We ran WC calculations in SIESTA on 9 crystals of space group P-31m that contain oxygen, and what you see in the table are the resulting lattice parameter c and volume per atom.

\begin{tabular}{lrr}
\hline
crystal & c (Å) & volume per atom (Å³) \\
\hline
Mn6O & 3.94 & 9.89 \\
NiAs2O6 & 4.36 & 9.85 \\
PtAs2O6 & 4.44 & 10.78 \\
Mo6O & 4.64 & 14.27 \\
Ti6O & 4.70 & 14.91 \\
Hf6O & 5.07 & 18.96 \\
Sn6O & 5.32 & 24.35 \\
SrSb2O6 & 5.33 & 14.84 \\
PbSb2O6 & 5.36 & 15.11 \\
\hline
\end{tabular}

Among these crystals, PbSb2O6 has the largest lattice parameter c, 5.36 Å, while Mn6O has the smallest, 3.94 Å. A crystal with a larger volume per atom here usually also has a larger lattice parameter c, though it isn't a strict rule. Not every crystal fits, though. Hf6O has a volume per atom of 18.96 Å³ against 14.84 Å³ for SrSb2O6, but its lattice parameter c, at 5.07 Å, is smaller than the 5.33 Å of SrSb2O6. We can write down one more exception with Sn6O and PbSb2O6. The volume per atom is larger for Sn6O, 24.35 Å³ compared with 15.11 Å³ for PbSb2O6. For lattice parameter c, though, the value of Sn6O, 5.32 Å, is smaller than the value of PbSb2O6, 5.36 Å.